Given: the density of states near the Fermi level, band gap and volume per atom of 15 crystals that contain titanium, as calculated with HSE06 in the unnamed code.

```
crystal	DOS within 0.2 eV of the Fermi level (states/eV per atom)	band gap (eV)	volume per atom (Å³)
Ti4ZnPbN2 (P-6m2)	0.449	0.0	13.93
TiO (P-62m)	0.060	0.0	10.10
TiSi2 (Cmcm)	0.193	0.0	14.00
TiAl2 (Cmcm)	0.444	0.0	15.98
ZrTi2N (Cmmm)	0.285	0.0	14.98
BaTiSe3 (P4mm)	0.042	0.0	25.86
TiVN (P4/nmm)	0.316	0.0	10.80
Ti2N (rutile)	0.340	0.0	12.07
TiSi (Pnma)	0.198	0.0	14.56
Ba2TiRuO6 (P4/mmm)	0.087	0.0	12.61
ZrTi2C (Cmmm)	0.552	0.0	15.78
TiVC (P4/nmm)	0.476	0.0	11.41
TiVAs (P4/nmm)	0.290	0.0	15.62
Ti4C3N (Pm-3m)	0.163	0.0	9.78
ZrTi2O (Cmmm)	0.418	0.0	14.63
```

In this table, density of states near the Fermi level and volume per atom show no clear relation. At 25.86 Å³, the volume per atom of BaTiSe3 is the largest. At 9.78 Å³, that of Ti4C3N is the smallest.